## Sheets that contain platinum: band gap and mean nearest-neighbour distance

Each row is one of 11 sheets that contain platinum. The band gap and mean nearest-neighbour distance come from calculations with rev-vdW-DF2. The program was Quantum ESPRESSO.

| crystal | form | band gap (eV) | mean nearest-neighbour distance (Å) |
|---|---|---|---|
| NiPtS2 | single layer | 0.00 | 2.245 |
| PdPtTeS | single layer | 0.00 | 2.476 |
| Pt3Te2Se4 | single layer | 0.00 | 2.590 |
| PtTe | turned 180°, Te over Pt | 0.00 | 2.636 |
| PdPtS4 | 2 layers | 0.25 | 2.394 |
| PtSe2 | 2 layers | 0.30 | 2.524 |
| PtSnSe2S2 | 3 layers | 0.87 | 2.480 |
| PtSnS4 | 2 layers | 0.96 | 2.436 |
| Pt2Se3S | single layer | 1.35 | 2.463 |
| PtSn2S6 | 2 layers | 1.40 | 2.479 |
| PtSeS | single layer | 1.43 | 2.436 |

The largest mean nearest-neighbour distance belongs to PtTe, with 2.636 Å. The smallest mean nearest-neighbour distance belongs to NiPtS2, with 2.245 Å. Sorting by band gap does not sort by mean nearest-neighbour distance. In this set they seem unrelated.